## Crystals of three elements compared by maximum atomic spin moment, volume per atom and density of states near the Fermi level

Listed below are 9 crystals of three elements with their maximum atomic spin moment, volume per atom and density of states near the Fermi level, each worked out in SIESTA with vdW-DF-C09.

```
crystal           structure  max. spin moment of an atom (μB)  volume per atom (Å³)  DOS within 0.2 eV of the Fermi level (states/eV per atom)
Cr3Fe3Sn2             P-6m2                               2.2                 13.78                                                       0.74
KFeF3                I4/mcm                               3.6                 13.50                                                       0.81
FeNiPd2                P2/m                               3.0                 13.03                                                       0.99
SrRuO3     cubic perovskite                               0.9                 12.07                                                       0.66
Fe2CoRh              P4/mmm                               2.9                 12.04                                                       0.82
CrCdO2               P4/mmm                               3.0                 11.88                                                       0.57
MnAlNi2             Heusler                               3.1                 11.73                                                       0.68
SrFeO3     cubic perovskite                               2.8                 10.93                                                       0.22
Co2NiCu                Pmm2                               1.6                 10.67                                                       1.09
```

The density of states near the Fermi level ranges from 0.22 states/eV per atom for SrFeO3 up to 1.09 states/eV per atom for Co2NiCu. The density of states near the Fermi level does not follow the volume per atom in any obvious way across this set of crystals. If we split the table, the 3 crystals that contain oxygen come to a mean density of states near the Fermi level of 0.48 states/eV per atom, against 0.85 states/eV per atom for all others.